Overview of the calculated band gap, density and elastic constant C12 of crystals that contain barium

The table lists the calculated band gap, density and elastic constant C12 of 11 crystals that contain barium. All values were obtained with LDA in SIESTA.

| crystal | band gap (eV) | density (g/cm³) | C12 (GPa) |
|---|---|---|---|
| BaF2 (fluorite) | 6.732 | 5.22 | 54.9 |
| Ba2CaMoO6 (Fm-3m) | 2.042 | 5.95 | 66.4 |
| Ba2TiPbO6 (Fm-3m) | 1.416 | 7.54 | 90.0 |
| BaAg2S2 (P-3m1) | 0.990 | 6.25 | 55.0 |
| Ba4Sb2O (I4/mmm) | 0.663 | 5.65 | 26.0 |
| Ba4Bi2O (I4/mmm) | 0.646 | 6.69 | 25.0 |
| BaSnO2 (P4mm) | 0.509 | 6.94 | 96.2 |
| BaSrH4 (P4/mmm) | 0.253 | 3.57 | 18.4 |
| Ba2LiBrO6 (Fm-3m) | 0.229 | 6.07 | 81.3 |
| BaSrNb2O6 (P4/mmm) | 0.000 | 6.49 | 100.2 |
| BaMoO3 (cubic perovskite) | 0.000 | 7.35 | 122.5 |

In general, a higher elastic constant C12 is accompanied by a higher density. One deviation from the trend is found when Ba2CaMoO6 is compared with Ba4Bi2O: with a higher elastic constant C12 (66.4 GPa against 25.0 GPa), Ba2CaMoO6 nevertheless has a density that is lower (5.95 g/cm³ against 6.69 g/cm³). The elastic constant C12 is highest for BaMoO3 (122.5 GPa) and lowest for BaSrH4 (18.4 GPa). The 8 crystals that contain oxygen have a mean elastic constant C12 of 76.0 GPa, whereas the mean for the remaining crystals is 42.8 GPa.